This exercise uses calculated data for 8 crystals of space group R-3c. The table gives maximum zone-centre phonon frequency without LO shift, mean nearest-neighbour distance and density, obtained with MACE-MPA-0 in MACE 0.3.16. The mean atomic mass is not a calculated result. It follows directly from the chemical formula.

```
crystal   max. phonon at Γ, no LO shift (cm⁻¹)  mean nearest-neighbour distance (Å)  mean atomic mass (u)  density (g/cm³)
Cs6I4O                                  191.08                                3.280                120.10            3.870
Al5Cu                                   292.73                                2.768                 33.08            3.516
LaAl7Au3                                326.84                                2.675                 83.52            7.385
Ga2S3                                   324.89                                2.414                 47.13            4.153
ScMnO3                                  556.39                                2.014                 29.58            4.475
ScCoO3                                  519.52                                1.960                 30.38            5.013
AlBO3                                  1204.39                                1.501                 17.16            3.454
MnCO3                                  1335.37                                1.489                 22.99            3.474
```

A tendency appears when we sort by the maximum zone-centre phonon frequency without LO shift. As the maximum zone-centre phonon frequency without LO shift becomes higher, the mean nearest-neighbour distance mostly becomes smaller. An example against the trend is LaAl7Au3 compared with Ga2S3. With 326.84 cm⁻¹ against 324.89 cm⁻¹, LaAl7Au3 has the higher maximum zone-centre phonon frequency without LO shift. Its mean nearest-neighbour distance, however, is larger: 2.675 Å against 2.414 Å.